Band gap and mean nearest-neighbour distance for a set of films with (100) faces that contain oxygen

The table lists the band gap and mean nearest-neighbour distance of 8 films with (100) faces that contain oxygen, calculated with PBE in VASP.

| crystal | crystal structure | film | band gap (eV) | mean nearest-neighbour distance (Å) |
|---|---|---|---|---|
| CuBiTeO(100) | P4/nmm | 6.1 Å | 0.00 | 2.3890 |
| TiNbO4(100) | Cmmm | 13.4 Å | 0.00 | 1.9201 |
| MoO2(100) | P4_2/mnm | 9.3 Å | 0.00 | 1.9428 |
| PtRuO4(100) | Cmmm | 12.9 Å | 0.00 | 1.9651 |
| WO3(100) | P4/ncc | 13.4 Å | 1.05 | 1.8120 |
| YTaO4(100) | I-4m2 | 6.0 Å | 1.70 | 1.9837 |
| ZrO2(100) | Pca2_1 | 13.3 Å | 3.62 | 2.0302 |
| CsClO3(100) | Pmn2_1 | 9.8 Å | 5.14 | 1.8433 |

Across this table, band gap and mean nearest-neighbour distance are not clearly related. At 2.3890 Å, the mean nearest-neighbour distance of CuBiTeO(100) is the largest in the table. At 1.8120 Å, that of WO3(100) is the smallest.